Calculations with PBE in VASP provided the formation energy, density and mean nearest-neighbour distance of the 13 crystals that contain iron collected in the following table. Unlike the other quantities, the mean atomic mass is determined by the formula alone and was not calculated.

```
crystal     structure  mean atomic mass (u)  formation energy (eV/atom)  density (g/cm³)  mean nearest-neighbour distance (Å)
FeNiIr2         P-6m2                   125                       -0.02           15.939                                 2.58
TlFe3Te3       P6_3/m                   108                       -0.13            7.606                                 2.71
Fe3Ni3Pt          R3m                    77                        0.01           10.440                                 2.50
FeCoPd           I4mm                    74                        0.02            9.453                                 2.49
Fe4PdRu          Cmme                    72                        0.11            9.185                                 2.48
V3Fe3Sn2        P-6m2                    70                        0.01            7.866                                 2.55
FeSe        NiAs type                    67                       -0.09            7.032                                 2.53
YFe3             R-3m                    64                       -0.07            7.043                                 2.58
MnFeNi2Ge2      P-3m1                    62                       -0.21            8.306                                 2.44
AlFe2Mo        I4/mmm                    59                       -0.21            7.700                                 2.54
FeNiSiGe         P2_1                    54                       -0.32            7.498                                 2.34
Al3FeNi3Cu       P4mm                    47                       -0.44            6.614                                 2.47
CaFeSO           Cmcm                    36                       -1.46            3.689                                 2.20
```

Crystals with a larger mean nearest-neighbour distance generally have a higher mean atomic mass as well, although the relation is not strict. One deviation concerns YFe3 and Fe3Ni3Pt. The mean nearest-neighbour distance is larger for YFe3, at 2.58 Å against 2.50 Å, but the mean atomic mass of YFe3, 64 u, is lower than that of Fe3Ni3Pt, 77 u.